Results for point defects in crystals that contain rhodium: density of states near the Fermi level, distance to the site's neighbours and change in volume per atom

The table lists the density of states near the Fermi level, distance to the site's neighbours and change in volume per atom of 19 point defects in crystals that contain rhodium, calculated with PBEsol in the unnamed plane-wave code.

| crystal | crystal structure | defect | DOS within 0.4 eV of the Fermi level (states/eV per atom) | mean distance to neighbours (Å) | change in volume (%) |
|---|---|---|---|---|---|
| YRh2Ge2 | I4/mmm | 10% Si | 0.470 | 2.3757 | -0.64 |
| MgRh6As4 | P-6m2 | Ni-doped, cell of 33 atoms | 0.471 | 2.4015 | -0.61 |
| Al4Ni3Rh | P4/mmm | Co-doped, cell of 32 atoms | 0.486 | 2.4589 | -0.21 |
| ThRh2Si2 | I4/mmm | Ga-doped, cell of 25 atoms | 0.534 | 2.4880 | 0.74 |
| CuRh2Si | Heusler | Ru-doped, cell of 32 atoms | 0.547 | 2.5105 | 0.02 |
| Rh3Si2 | P-3m1 | Co-doped, cell of 30 atoms | 0.253 | 2.6121 | -0.97 |
| CuRh2Se4 | spinel | I-doped, cell of 28 atoms | 0.420 | 2.6276 | 1.91 |
| Zr2AlRh4Pb | R-3m | Ta-doped, cell of 32 atoms | 0.562 | 2.6355 | -0.35 |
| Rh | fcc | 6.25% V | 1.242 | 2.6490 | -0.43 |
| Rh2Ru5 | C2/m | Ir-doped, cell of 35 atoms | 1.037 | 2.6756 | 0.11 |
| PtRh | R-3m | 6.25% Ni | 1.564 | 2.6815 | -0.92 |
| RhMo | R-3m | Ni-doped, −1% biaxial strain in the (0001) plane, cell of 32 atoms | 0.960 | 2.6945 | -0.26 |
| HfRh3 | Cu3Au type | Ta-doped, cell of 32 atoms | 0.874 | 2.7203 | -0.49 |
| InRh | CsCl type | Mg-doped, cell of 32 atoms | 0.463 | 2.7725 | -0.60 |
| Ti2Al2RhIrRu2 | I4mm | Ni-doped, cell of 32 atoms | 0.344 | 2.7758 | -0.53 |
| Zr2Rh | I4/mcm | Au-doped, cell of 24 atoms | 1.223 | 2.8266 | 0.75 |
| RhGe | P2_13 | Sb-doped, cell of 32 atoms | 0.326 | 2.8613 | 1.92 |
| Ti2Rh | I4/mmm | 10% Nb | 0.633 | 2.8872 | 1.10 |
| ThGaRh | P-62m | 16.7% Zr | 0.660 | 3.0212 | -2.54 |

In this table, the distance to the site's neighbours and the change in volume per atom show no clear relation. Sb-doped RhGe has the largest change in volume per atom, 1.92 %, while ThGaRh with 16.7% Zr has the smallest, -2.54 %.